**A table of densities of states near the Fermi level for crystals that contain tantalum**

The table lists the densities of states near the Fermi level of 20 crystals that contain tantalum, calculated with r2SCAN in VASP 6.6.1. The calculations rest on structures relaxed earlier with PBEsol. The mean atomic mass requires no calculation, since the formula alone fixes it.

```
crystal              DOS within 0.2 eV of the Fermi level (states/eV per atom)  mean atomic mass (u)
TaSi3C4 (Pm)                                                              0.20                  39.2
TaSi2C3 (P3m1)                                                            0.34                  45.5
Li2TaNbS6 (P4/m)                                                          0.15                  48.0
TaNbP8 (P4/mmm)                                                           0.33                  52.2
LiTaNCl (P-6m2)                                                           0.50                  59.3
TaNbS5 (Amm2)                                                             0.50                  62.0
TaNb2CN2 (P-6m2)                                                          0.38                  67.8
ErTaO4 (I-4m2)                                                            0.88                  68.7
TiTa2C3 (Immm)                                                            0.29                  74.3
TaCrWN3 (P-6)                                                             0.34                  76.5
TaCo6Mo (P4/mmm)                                                          0.83                  78.8
Ta2NbC3 (P-62m)                                                           0.52                  81.8
ScTaGa2 (Pmm2)                                                            0.63                  91.3
Ti2TaNbRu4 (P4/mmm)                                                       0.65                  96.7
TaWN2 (P-6m2)                                                             0.40                  98.2
Ta2Co3PtRu2 (C2/m)                                                        0.80                 117.0
TaRu3 (Cu3Au type)                                                        1.03                 121.0
TaPd2 (Immm)                                                              0.56                 131.3
Ta2Mo (Fmmm)                                                              0.83                 152.6
TaW3 (Pm-3n)                                                              0.66                 183.1
```

Crystals with a higher density of states near the Fermi level tend to have a higher mean atomic mass as well. The trend does not hold for ErTaO4 relative to TaWN2. The density of states near the Fermi level is higher for ErTaO4 (0.88 states/eV per atom) than for TaWN2 (0.40 states/eV per atom), while the mean atomic mass is lower for ErTaO4 (68.7 u) than for TaWN2 (98.2 u).

Ti2TaNbRu4 and TaW3 have nearly the same density of states near the Fermi level, 0.65 states/eV per atom and 0.66 states/eV per atom, but clearly different values of mean atomic mass, 96.7 u and 183.1 u. TaRu3 has the highest density of states near the Fermi level in the table, at 1.03 states/eV per atom, and Li2TaNbS6 the lowest, at 0.15 states/eV per atom.